### Table of transverse speed of sound, volume per atom, shear modulus and bulk modulus for crystals that contain nitrogen

Here you will find 12 crystals that contain nitrogen, each with its transverse speed of sound, volume per atom, shear modulus and bulk modulus as calculated in VASP 6.6.1 at the PBE level.

| crystal | transverse speed of sound (km/s) | volume per atom (Å³) | shear modulus (GPa) | bulk modulus (GPa) |
|---|---|---|---|---|
| Si3N4 (Fd-3m) | 7.94 | 8.4 | 249 | 293 |
| Mg4TiN4 (P-43m) | 5.15 | 12.6 | 78 | 127 |
| AlWCN (P3m1) | 3.04 | 12.0 | 76 | 211 |
| Ta6CN2 (P312) | 3.15 | 13.6 | 152 | 280 |
| TaNbN2 (Pc) | 4.60 | 10.9 | 242 | 326 |
| Al3BP2N2 (Pm) | 5.03 | 13.3 | 72 | 136 |
| TaW2CN2 (Amm2) | 3.91 | 10.6 | 234 | 365 |
| B6As2PN3 (P31m) | 5.65 | 9.5 | 133 | 191 |
| B6AsP2N3 (P31m) | 6.66 | 9.2 | 163 | 203 |
| Al2InN3 (P3m1) | 4.25 | 12.4 | 85 | 163 |
| Sc2GaInN4 (Cmmm) | 4.43 | 11.6 | 117 | 178 |
| InAlN2 (P-4m2) | 3.82 | 13.1 | 79 | 155 |

The largest volume per atom belongs to Ta6CN2, and the smallest to Si3N4. A higher shear modulus tends to come with a smaller volume per atom in this table. Ta6CN2 and AlWCN go against this: Ta6CN2 has a shear modulus of 152 GPa and AlWCN one of 76 GPa, but the volume per atom is 13.6 Å³ for Ta6CN2 and 12.0 Å³ for AlWCN, so that of Ta6CN2 is larger. For the 4 crystals that contain aluminium, the mean volume per atom is 12.7 Å³, while the other crystals average 10.8 Å³. These results do not settle whether each crystal can be made in practice, and some of the crystals are purely hypothetical.